### Fermi velocity and density of states near the Fermi level across a set of crystals that contain platinum

We calculated the Fermi velocity and density of states near the Fermi level of 10 crystals that contain platinum with PBE, running the calculations in PySCF. The table gathers the results. Before these calculations, the crystal structures had been relaxed with a different method, PBEsol. The mean atomic mass was not calculated in the usual sense. You can get it from the formula alone.

```
crystal	structure	mean Fermi velocity (×10⁵ m/s)	DOS within 0.2 eV of the Fermi level (states/eV per atom)	mean atomic mass (u)
DyPtBi	half-Heusler	0.3	2.43	188.85
FePd2Pt	Heusler	3.1	0.79	115.94
LuPt3	Cu3Au type	3.9	0.68	190.05
InPt3	Cu3Au type	3.9	0.74	175.01
YPt3	Cu3Au type	4.1	0.67	168.54
AgPt3	Cu3Au type	4.3	0.91	173.28
LiPt3	Cu3Au type	5.2	0.57	148.05
NiPtSi	half-Heusler	6.6	0.61	93.95
PtBi	NiAs type	8.8	0.47	202.03
Pt2Si	I4/mmm	10.4	0.25	139.41
```

A crystal with a higher Fermi velocity will, more often than not, have a lower density of states near the Fermi level. AgPt3 and LuPt3 run against this tendency. AgPt3 has the higher Fermi velocity of the two (4.3 ×10⁵ m/s and 3.9 ×10⁵ m/s), while its density of states near the Fermi level is higher (0.91 states/eV per atom and 0.68 states/eV per atom). The highest density of states near the Fermi level belongs to DyPtBi (2.43 states/eV per atom), the lowest to Pt2Si (0.25 states/eV per atom).